For each of 11 single layers that contain oxygen, the table shows the minimum direct gap and mean nearest-neighbour distance. These figures were computed with vdW-DF-C09, using SIESTA.

```
crystal	minimum direct gap (eV)	mean nearest-neighbour distance (Å)
YIO	3.955	2.603
SnO	3.196	2.260
ZnMoO4	3.049	1.848
MgPb3O4	2.869	2.140
MgSn3O4	2.764	2.098
MoSnO5	2.697	1.884
MoO3	2.321	1.778
PtO2	2.151	2.039
WMoO6	1.948	1.790
IO3	1.292	1.934
BrO3	0.893	1.750
```

The minimum direct gap mostly follows the mean nearest-neighbour distance. A larger mean nearest-neighbour distance usually comes with a larger minimum direct gap. Not every crystal fits. PtO2 has the larger mean nearest-neighbour distance (2.039 Å, against 1.848 Å for ZnMoO4) but the smaller minimum direct gap (2.151 eV, against 3.049 eV). Among these crystals, YIO has the largest minimum direct gap (3.955 eV) and BrO3 the smallest minimum direct gap (0.893 eV).